I calculated the mean nearest-neighbour distance and band gap of 7 crystals that contain lutetium with PBE+U, using VASP, and put the results in the table below. I didn't compute the mean atomic mass. It is simply worked out from the formula.

```
crystal,structure,mean nearest-neighbour distance (Å),mean atomic mass (u),band gap (eV)
LuNiBi,half-Heusler,2.76,147.5,0.000
LuNiSb,half-Heusler,2.70,118.5,0.000
LuS,rock salt,2.69,103.5,0.000
LuYCu2,Heusler,2.98,97.7,0.000
LuNiP,half-Heusler,2.52,88.2,0.184
LuBi2ClO4,P4/mmm,2.41,86.5,1.238
NaLuO2,R-3m,2.33,57.5,3.574
```

LuYCu2 has the largest mean nearest-neighbour distance in the table at 2.98 Å, and NaLuO2 has the smallest mean nearest-neighbour distance at 2.33 Å. In general, the band gap goes down as the mean nearest-neighbour distance goes up. Where the mean nearest-neighbour distance is larger, the band gap tends to be smaller.